# Computed maximum atomic spin moment and maximum gap near the Fermi level of point defects in crystals that contain tin

Listed below are the maximum atomic spin moment and maximum gap near the Fermi level of 12 point defects in crystals that contain tin. The values were calculated with VASP at the PBE level.

| crystal | crystal structure | defect | max. spin moment of an atom (μB) | max. gap near the Fermi level (eV) |
|---|---|---|---|---|
| ZnCdGeSnO6 | R3 | Al-doped, cell of 40 atoms | 0.073 | 1.6 |
| SnO2 | – | 25% In, sheet | 0.125 | 2.5 |
| Cs4SnS4 | P-43m | Cl-doped, cell of 36 atoms | 0.208 | 0.9 |
| Cd2SnO4 | Pbam | Cd vacancy, cell of 27 atoms | 0.236 | 0.4 |
| TiSnPb2O6 | I4mm | 8.33% F | 0.292 | 1.3 |
| Rb2CaSnCl6 | R3 | Rb vacancy (site 1 of 2), cell of 29 atoms | 0.305 | 3.1 |
| BaSn2PbF8 | – | F vacancy (site 4 of 4), sheet, cell of 23 atoms | 0.336 | 2.7 |
| Mg2GeSnN4 | Pc | 12.5% C | 0.341 | 0.9 |
| SiSnC2 | P3m1 | C interstitial, cell of 37 atoms | 0.352 | 0.3 |
| Mg4SiSnO8 | P2/m | Mg vacancy (5-fold site), cell of 27 atoms | 0.410 | 3.0 |
| MgCdSn2O6 | R3 | Sn vacancy (site 2 of 2), cell of 39 atoms | 0.494 | 1.1 |
| ZnSnO3 | R-3 | 25% Cu | 0.621 | 0.5 |

The upper end of the maximum gap near the Fermi level range is occupied by the Rb vacancy in Rb2CaSnCl6 (3.1 eV) and the lower end by the C interstitial in SiSnC2 (0.3 eV). A clear connection between maximum atomic spin moment and maximum gap near the Fermi level cannot be established from these data. A close match in maximum atomic spin moment between the F vacancy in BaSn2PbF8 (0.336 μB) and Mg2GeSnN4 with 12.5% C (0.341 μB) is not reflected in the maximum gap near the Fermi level, which amounts to 2.7 eV and 0.9 eV, respectively.